We calculated the refractive index, static permittivity, birefringence and band gap of 10 crystals of space group P3m1 that contain nitrogen with PBEsol, using VASP 6.6.1, and list them in the table.

```
crystal    long-wavelength refractive index  static relative permittivity  birefringence, extraordinary less ordinary index  band gap (eV)
Al2GaB3N6                             2.251                          10.1                                             0.025            3.4
AlB3N4                                2.212                           8.5                                             0.050            3.4
GaAl3N4                               2.200                           9.0                                             0.045            3.3
AlB5N6                                2.201                           8.0                                             0.049            3.0
ScAl3N4                               2.308                          10.2                                            -0.004            3.0
ScAl5N6                               2.256                           9.7                                             0.004            2.9
LuAl3N4                               2.350                          10.1                                            -0.067            2.8
YAl3N4                                2.400                          11.0                                            -0.105            2.3
YAl2N3                                2.481                          11.6                                            -0.163            2.1
YAl2GaN4                              2.466                          11.4                                            -0.110            1.9
```

The refractive index and the birefringence largely run against each other: a higher refractive index usually comes with a lower birefringence. One exception is AlB3N4, which has a higher refractive index than GaAl3N4 (2.212 against 2.200) but a higher birefringence (0.050 against 0.045).